Below are 13 crystals of space group P6_3/mcm that contain antimony with their maximum atomic spin moment and lattice parameter c, each calculated with PBE using VASP.

```
crystal,max. spin moment of an atom (μB),c (Å)
V5Sb3P,0.64,5.57
V5CoSb3,0.40,5.20
Hf5NiSb3,0.00,5.74
Li8NiSb3,0.42,8.09
Y5CoSb3,0.33,6.45
Zr3Fe2Sb3P,2.65,5.69
Ti5CoSb3,0.00,5.45
Zr5FeSb3,1.60,5.79
Zr5NiSb3,0.00,5.82
Zr5CoSb3,0.00,5.80
La5CoSb3,0.00,6.84
Zr3Ti2NiSb3,0.00,5.66
Sc3Mn2Sb3,3.31,5.64
```

There is no evident relation between maximum atomic spin moment and lattice parameter c in these data.